## Calculated minimum optical phonon frequency and bulk modulus for crystals of space group Cm

Below are minimum optical phonon frequency and bulk modulus of 10 crystals of space group Cm. All values were calculated with MACE-MPA-0 using MACE.

```
crystal      min. optical phonon at Γ (cm⁻¹)  bulk modulus (GPa)
Sn5Sb                                  28.65                47.0
AlIn2BSbAs3                            42.46                54.4
La4S5O                                 56.71                59.2
Ge4SN4O                                89.79                74.2
Si3Ge2Sn3C4                            72.47                98.9
Y2TiSiO7                              107.85               112.7
Al2SiGeO7                              43.77               160.9
B5AsP2N2                              155.79               186.9
Ta2RuCN2                               75.66               195.8
NbWSi3Ge                              138.00               207.5
```

Crystals with a higher minimum optical phonon frequency mostly have a higher bulk modulus as well. Compare Ge4SN4O with Al2SiGeO7: minimum optical phonon frequency 89.79 cm⁻¹ and 43.77 cm⁻¹, bulk modulus 74.2 GPa and 160.9 GPa. Here the higher minimum optical phonon frequency comes with the lower bulk modulus. Another case is Y2TiSiO7 against Ta2RuCN2. The minimum optical phonon frequency is 107.85 cm⁻¹ for Y2TiSiO7 and 75.66 cm⁻¹ for Ta2RuCN2, so Y2TiSiO7 has the higher minimum optical phonon frequency. Its bulk modulus, however, is lower, at 112.7 GPa compared with 195.8 GPa for Ta2RuCN2.